Calculated density of states near the Fermi level, maximum atomic spin moment and degree of spin polarisation near the Fermi level for crystals that contain rhodium

So what's in the table: 12 crystals that contain rhodium, with density of states near the Fermi level, maximum atomic spin moment and degree of spin polarisation near the Fermi level for each, worked out using PBEsol in Quantum ESPRESSO.

```
crystal              DOS within 0.2 eV of the Fermi level (states/eV per atom)  max. spin moment of an atom (μB)  degree of spin polarisation (%)
Co3Rh2 (Fmmm)                                                            1.595                             1.905                            50.52
Co6NiRh (Pm)                                                             1.122                             1.810                            62.22
Mn2CoRhGe2 (P-6m2)                                                       0.684                             2.781                            16.98
Co6RhRu (Pmm2)                                                           1.123                             1.744                            11.40
AlFePtRh (Pmmm)                                                          0.828                             3.062                            74.07
Co3RhRu4 (Pmm2)                                                          1.133                             1.239                             1.18
FeRh2Sn (Heusler)                                                        1.398                             3.124                            68.27
Co4Rh (I4/mmm)                                                           1.228                             1.780                            50.88
Ni2Cu2Rh (I4/mmm)                                                        1.431                             0.575                            52.73
Co2RhRu2 (R3m)                                                           1.345                             1.510                             5.87
Al4CoNiRh2 (P4/mmm)                                                      0.521                             0.179                            10.25
Fe2CoRh (Cmmm)                                                           0.887                             2.949                            64.32
```

AlFePtRh has the highest degree of spin polarisation near the Fermi level here, 74.07 %. At the other end is Co3RhRu4, with 1.18 %. There's a general trend here: the higher the degree of spin polarisation near the Fermi level, the larger the maximum atomic spin moment, more or less. One exception is Ni2Cu2Rh against Mn2CoRhGe2: Ni2Cu2Rh has the higher degree of spin polarisation near the Fermi level (52.73 % versus 16.98 %), but its maximum atomic spin moment is smaller, 0.575 μB versus 2.781 μB. The 3 crystals that contain ruthenium have a mean degree of spin polarisation near the Fermi level of 6.15 %, the rest 50.03 %.